**Mean nearest-neighbour distance and density computed for crystals of four elements**

The table below lists the mean nearest-neighbour distance and density of 21 crystals of four elements, calculated with MACE-MPA-0 in MACE. The mean atomic mass listed in the table follows from the composition and requires no calculation.

| crystal | structure | mean atomic mass (u) | mean nearest-neighbour distance (Å) | density (g/cm³) |
|---|---|---|---|---|
| Sc2Si3N4O3 | P-42_1m | 23 | 1.767 | 3.4 |
| ZrTiSi2O8 | P3 | 27 | 1.720 | 2.2 |
| MgZnAs2O7 | C2 | 32 | 1.780 | 4.3 |
| HfSi4GeN8 | I-4 | 34 | 1.776 | 5.1 |
| Zr2SiSnO8 | Amm2 | 38 | 1.935 | 5.6 |
| BiSbP2O10 | P-1 | 39 | 1.678 | 4.8 |
| LaScB2S6 | R-3 | 40 | 2.005 | 3.0 |
| TaNbSb2O10 | P1 | 48 | 1.939 | 6.5 |
| AlGa2InP4 | Amm2 | 51 | 2.408 | 3.8 |
| ReWMoO9 | P3m1 | 51 | 1.873 | 6.0 |
| SrMgOsO4 | I4mm | 52 | 2.000 | 6.7 |
| BaSrMoO4 | I4mm | 55 | 2.205 | 5.8 |
| Al6CoNiRu4 | Cmmm | 57 | 2.542 | 7.2 |
| HfRuSn2O6 | C2/m | 61 | 2.124 | 7.7 |
| Hf2TiNiSi4 | Pm | 72 | 2.466 | 7.9 |
| TiNbCoRu | Imma | 75 | 2.673 | 8.5 |
| TaBe2SbAs4 | Pmm2 | 78 | 2.361 | 5.8 |
| Fe3Co4Pd4Pt | Pmm2 | 85 | 2.634 | 10.6 |
| Mg2Cd2HgSe5 | P3m1 | 87 | 2.650 | 4.9 |
| LaBi2BrO4 | P4/mmm | 88 | 2.467 | 7.6 |
| TaNb3Sb2As2 | Cm | 107 | 2.669 | 9.1 |

- In general, a higher density is accompanied by a higher mean atomic mass.
- An exception is SrMgOsO4: its density (6.7 g/cm³) is higher than that of Mg2Cd2HgSe5 (4.9 g/cm³), yet its mean atomic mass (52 u) is lower than that of Mg2Cd2HgSe5 (87 u).
- That Mg2Cd2HgSe5 is less dense than SrMgOsO4 while having heavier atoms is explained by the volume per atom, which is 29.2 Å³ for Mg2Cd2HgSe5 against 12.9 Å³ for SrMgOsO4. Because density is the mean atomic mass over the volume per atom, the larger volume fully accounts for the result.
- Zr2SiSnO8 and AlGa2InP4 likewise do not follow the tendency. With 5.6 g/cm³, the density of Zr2SiSnO8 is higher than the 3.8 g/cm³ of AlGa2InP4, but its mean atomic mass (38 u) is lower than that of AlGa2InP4 (51 u).
- The lower density of AlGa2InP4 relative to Zr2SiSnO8, despite its heavier atoms, follows from its larger volume per atom: 22.3 Å³ for AlGa2InP4 and 11.3 Å³ for Zr2SiSnO8. Density being the ratio of mean atomic mass to volume per atom, no further explanation is needed.
- The mean density is 8.8 g/cm³ for the 3 crystals that contain cobalt and 5.6 g/cm³ for the rest of the set.
- The highest density in the table is that of Fe3Co4Pd4Pt, at 10.6 g/cm³, whereas ZrTiSi2O8, at 2.2 g/cm³, has the lowest.